Calculated volume per atom, formation energy and density of states near the Fermi level of crystals of space group R-3m

What follows is a table of 9 crystals of space group R-3m together with their volume per atom, formation energy and density of states near the Fermi level, each value calculated with r2SCAN in the unnamed plane-wave code.

```
crystal,volume per atom (Å³),formation energy (eV/atom),DOS within 0.2 eV of the Fermi level (states/eV per atom)
Ta3Sb2,21.158,-0.0838,0.5
NaPd4Sb2,19.921,-0.4229,0.5
Nb2SiC,14.204,-0.4556,0.6
Ta2Al3Pt,15.441,-0.6754,0.4
Ca2Pd3Ge,18.682,-0.8113,0.3
TiWN2,9.760,-0.9372,0.5
Ta2Nb3N5,10.697,-1.0572,0.4
TaNb3N4,10.713,-1.0801,0.4
Hf5C2N3,11.970,-1.6484,0.2
```

Across the table, crystals with a larger volume per atom mostly have a higher formation energy as well, although the link is not strict. The comparison between Hf5C2N3 and TiWN2 departs from this pattern, since Hf5C2N3 has the larger volume per atom, 11.970 Å³ against 9.760 Å³, while its formation energy is lower, −1.6484 eV/atom against −0.9372 eV/atom.

Of the crystals in the table, Ta3Sb2 has the highest formation energy, at −0.0838 eV/atom, and Hf5C2N3 the lowest formation energy, at −1.6484 eV/atom. The 4 crystals that contain nitrogen have a mean formation energy of −1.1807 eV/atom, while the remaining crystals average −0.4898 eV/atom.